**Crystals that contain tellurium: formation energy, product of resistivity and mean free path and basal-plane Drude plasma energy**

Listed below are the formation energy, product of resistivity and mean free path and basal-plane Drude plasma energy of 11 crystals that contain tellurium. All values were calculated with rev-vdW-DF2 using VASP.

| crystal | structure | formation energy (eV/atom) | resistivity × mean free path (×10⁻¹⁶ Ω m²) | basal-plane Drude plasma energy (eV) |
|---|---|---|---|---|
| CoTe2 | CdI2 type | -0.22 | 14.7 | 5.055 |
| IrTe2 | CdI2 type | -0.23 | 13.0 | 5.422 |
| NiTe2 | CdI2 type | -0.24 | 12.4 | 5.333 |
| PdTe2 | CdI2 type | -0.33 | 13.2 | 5.742 |
| PtTe2 | CdI2 type | -0.38 | 16.8 | 4.706 |
| RhTe2 | CdI2 type | -0.38 | 12.5 | 5.785 |
| ZrMoTe4 | P-6m2 | -0.47 | 45.2 | 2.341 |
| TiPdTe4 | P-3m1 | -0.48 | 31.2 | 2.889 |
| HfPdTe4 | P-3m1 | -0.54 | 38.1 | 2.746 |
| ZrPdTe4 | P-3m1 | -0.58 | 34.6 | 2.944 |
| HfTe2 | CdI2 type | -0.82 | 44.3 | 2.736 |

- ZrMoTe4 has the largest product of resistivity and mean free path of the table, 45.2 ×10⁻¹⁶ Ω m², and NiTe2 the smallest, 12.4 ×10⁻¹⁶ Ω m².
- Crystals with a higher basal-plane Drude plasma energy tend to have a smaller product of resistivity and mean free path.
- An exception is PdTe2: its basal-plane Drude plasma energy is higher than that of NiTe2 (5.742 eV against 5.333 eV), yet its product of resistivity and mean free path is larger (13.2 ×10⁻¹⁶ Ω m² against 12.4 ×10⁻¹⁶ Ω m²).
- The series CoTe2 14.7 ×10⁻¹⁶ Ω m², RhTe2 12.5 ×10⁻¹⁶ Ω m², IrTe2 13.0 ×10⁻¹⁶ Ω m² follows one element down its group, yet the product of resistivity and mean free path does not move in one direction.